## Calculated band gap, minimum optical phonon frequency and formation energy for crystals that contain cadmium

Below are band gap, minimum optical phonon frequency and formation energy of 15 crystals that contain cadmium. All values come from PBEsol calculations run in VASP 6.6.1.

```
crystal             structure  band gap (eV)  min. optical phonon at Γ (cm⁻¹)  formation energy (eV/atom)
Cd3P2                   P-3m1           0.00                               70                      0.0429
CdCuSb           half-Heusler           0.00                              110                     −0.0109
CdAuSn               P6_3/mmc           0.00                               26                     −0.0417
Mg2CdCu               Heusler           0.00                               80                     −0.0551
CdHg4S5                  Imm2           0.00                               23                     −0.2623
Be2Cd4Te5Se              Pmm2           0.95                               25                     −0.3509
Cd2HgS3                  Imm2           0.45                               32                     −0.4690
BeCd2HgS4                Pmm2           0.89                               31                     −0.5751
Mg3Zn2CdTe6              P31m           1.29                               34                     −0.5928
ZnBeCdSe3                P3m1           1.07                               37                     −0.5957
Be4CdSe5                I-4m2           2.22                               48                     −0.7098
MgCd2Se3                I-4m2           1.08                               41                     −0.7759
Li2CdSnS4               I-42m           1.86                               70                     −0.8615
Mg3CdS4                  P3m1           2.21                               41                     −1.2160
CsCdF3       cubic perovskite           3.19                               77                     −2.4558
```

Crystals with a larger band gap mostly have a lower formation energy. Not every pair follows this. For Be4CdSe5 the band gap is 2.22 eV, for Li2CdSnS4 it is 1.86 eV, yet the formation energy of Be4CdSe5, at −0.7098 eV/atom, is higher than the −0.8615 eV/atom of Li2CdSnS4. The formation energy is highest for Cd3P2 and lowest for CsCdF3, at 0.0429 eV/atom and −2.4558 eV/atom.